The table lists the outward shift of the neighbours and maximum shift of a host atom of 14 point defects in crystals that contain carbon, calculated at the PET-OMat-S level with UPET.

```
crystal,crystal structure,defect,mean outward shift of neighbours (Å),max. shift of a host atom (Å)
Zr6AlSiC4,P-6m2,"Zr vacancy (site 1 of 3), cell of 35 atoms",0.130,0.43
Si7Sn2C,Cm,"C-on-Sn antisite (site 1 of 2), cell of 30 atoms",-0.534,0.57
Si2GeSnC2,P3m1,"Ge vacancy (site 1 of 2), cell of 47 atoms",-0.450,0.49
NbSiC2,P6_3mc,"C-on-Si antisite, cell of 32 atoms",-0.236,0.33
TiSi5C6,P3m1,"C vacancy (site 1 of 6), cell of 47 atoms",0.006,0.16
Hf2Ta3C5,C2/m,"C vacancy (next to 3 Hf and 3 Ta), cell of 29 atoms",0.079,0.10
ZrHfC2,R-3m,"C vacancy (next to 6 Zr), cell of 31 atoms",0.066,0.07
Si5GeSnC5,P3m1,"Ge-on-C antisite (site 2 of 5), cell of 36 atoms",0.318,0.62
TiMoCN,P3m1,"C-on-N antisite (next to 6 Mo), cell of 32 atoms",-0.036,0.10
Ti5AlSiC3,R3m,"Al-on-Si antisite, cell of 40 atoms",0.052,0.06
MnCO3,R-3c,"C vacancy, cell of 39 atoms",0.323,0.42
Si4SnC5,R3m,"Sn-on-Si antisite (site 3 of 4), cell of 30 atoms",0.211,0.22
Nb2PC,P6_3/mmc,"P vacancy, cell of 31 atoms",0.036,0.04
Hf5CN4,I4/m,"C-on-N antisite, cell of 30 atoms",-0.019,0.03
```

For the crystals listed, the outward shift of the neighbours shows no evident dependence on the maximum shift of a host atom. The 4 crystals that contain tin have a mean maximum shift of a host atom of 0.47 Å, compared with 0.17 Å for the remaining entries. The largest maximum shift of a host atom in the table, 0.62 Å, belongs to the Ge-on-C antisite in Si5GeSnC5, and the smallest, 0.03 Å, to the C-on-N antisite in Hf5CN4.